The table below lists the elastic constant C11, elastic constant C33, density and Young's modulus of 13 elemental crystals, calculated with MEAM in LAMMPS.

```
crystal        C11 (GPa)  C33 (GPa)  density (g/cm³)  Young's modulus (GPa)
Li (hcp)           20.75       33.6            0.542                     14
Li (R-3m)          21.15       31.0            0.542                     14
Mg (R-3m)          63.50       69.9            1.741                     48
Mg (hcp)           63.09       69.7            1.742                     48
Si (P6_3/mmc)     193.86      595.8            2.321                    203
Al (hcp)          129.45      124.8            2.690                     85
C (P6_3/mmc)      895.06     1326.9            3.544                    732
Y (hcp)            77.99       75.4            4.450                     59
Zr (P6/mmm)       154.70      166.3            6.479                     72
Co (hcp)          323.00      339.3            8.856                    221
Pd (hcp)          283.37      287.4           11.995                    145
Pd (P6_3/mmc)     276.99      289.5           12.006                    143
Pt (hcp)          403.52      381.5           21.526                    207
```

As a rule, though not without exceptions, a higher density is accompanied by a higher elastic constant C11. Against this tendency, Pd (P6_3/mmc) has a higher density than C (12.006 g/cm³ and 3.544 g/cm³) but a lower elastic constant C11 (276.99 GPa and 895.06 GPa). The comparison between Y and Si yields an additional exception, since Y combines the higher density (4.450 g/cm³ versus 2.321 g/cm³) with an elastic constant C11 that is lower than that of Si (77.99 GPa versus 193.86 GPa).